**Computed elastic constant C13, mean nearest-neighbour distance and Debye temperature for a set of crystals of space group P3m1**

For each of the 11 crystals of space group P3m1 below, the elastic constant C13, mean nearest-neighbour distance and Debye temperature were calculated with MACE-MPA-0+D3(BJ), using MACE 0.3.16.

```
crystal	C13 (GPa)	mean nearest-neighbour distance (Å)	elastic Debye temperature (K)
Zn2PI	13.61	2.409	162.9
Mg2ZnTe2S	26.66	2.588	187.1
Mg3Zn2CdTe6	30.33	2.725	182.2
Zn2TeSe	31.50	2.504	218.0
MgHgS2	40.21	2.473	186.8
Be3Cd3Se5S	43.04	2.322	175.3
ZnHgS2	47.22	2.412	206.0
Al3AsP2	60.52	2.369	451.8
Mg3Zn2CdO6	79.90	1.990	412.4
GaBP2	82.57	2.062	472.6
InAlN2	88.86	1.948	528.7
```

The mean nearest-neighbour distance and the elastic constant C13 tend to move in opposite directions across the table. Compare Zn2TeSe and Zn2PI: the elastic constant C13 is higher for Zn2TeSe (31.50 GPa as opposed to 13.61 GPa), yet the mean nearest-neighbour distance of Zn2TeSe is larger, at 2.504 Å against 2.409 Å. Mg3Zn2CdTe6 has the largest mean nearest-neighbour distance in the table, at 2.725 Å, while InAlN2 has the smallest, at 1.948 Å.